## Calculated band gap and effective hole mass for crystals of three elements

I ran PBEsol+U calculations in Quantum ESPRESSO for 8 crystals of three elements, and the table gives the resulting band gap and effective hole mass. The structures were not relaxed in these runs, as that had already been done with PBE.

```
crystal,structure,band gap (eV),hole mass (mₑ)
ZnSnO2,P3m1,0.66,2.3
TiSiO4,Cmmm,1.35,1.8
HfSiO4,I4_1md,3.22,1.8
SiGeO4,I4_1md,2.66,1.3
MgZnO2,P3m1,1.82,0.8
TiGeO3,Amm2,2.29,0.8
FeTeS,Pmn2_1,0.50,0.4
MgZnSe2,P3m1,1.52,0.3
```

The effective hole mass did not follow the band gap in any clear way here.